## Effective electron mass and lattice parameter a of crystals of space group P6_3mc that contain carbon

This entry holds the effective electron mass and lattice parameter a of 6 crystals of space group P6_3mc that contain carbon, as calculated with r2SCAN+rVV10 in VASP 6.6.1.

\begin{tabular}{lrr}
\hline
crystal & electron mass (mₑ) & a (Å) \\
\hline
TaBC2 & 0.12 & 3.1645 \\
HfSiC2 & 0.53 & 3.2913 \\
ZrSiC2 & 0.49 & 3.3011 \\
TaGaC2 & 0.41 & 3.4429 \\
NbGaC2 & 0.32 & 3.4505 \\
TaBiC2 & 0.52 & 3.4635 \\
\hline
\end{tabular}

Lattice parameter a and effective electron mass do not appear to be connected in any clear way here. TaBiC2 has the largest lattice parameter a here, at 3.4635 Å, and TaBC2 the smallest, at 3.1645 Å.